Calculated values of gap between filled and empty levels and maximum atomic spin moment are tabulated for 6 point defects in crystals that contain arsenic. The method is PBEsol and the program GPAW.

```
crystal    crystal structure                                                                defect  gap between filled and empty levels (eV)  max. spin moment of an atom (μB)
Tl3AsS3                  R3m  Sn-doped, +1.6% biaxial strain in the (0001) plane, cell of 28 atoms                                     0.035                               0.1
CsKAs2F12                P-1                                                                25% Si                                     0.087                               0.1
FeAsCl                Pmn2_1                                   Fe-on-As antisite, cell of 24 atoms                                     0.312                               2.6
Al3AsP2                 C222            As-on-Al antisite (next to 2 As and 2 P), cell of 24 atoms                                     0.000                               0.0
Al6As5P                   Pm                     As-on-Al antisite (site 5 of 6), cell of 24 atoms                                     0.000                               0.0
AlGa2As3                P3m1                            Ga vacancy (site 1 of 4), cell of 35 atoms                                     0.000                               0.1
```

Crystals with a larger maximum atomic spin moment mostly have a larger gap between filled and empty levels as well. Crystals that contain aluminium (3 of them) have an average gap between filled and empty levels of 0.000 eV, and the others one of 0.145 eV.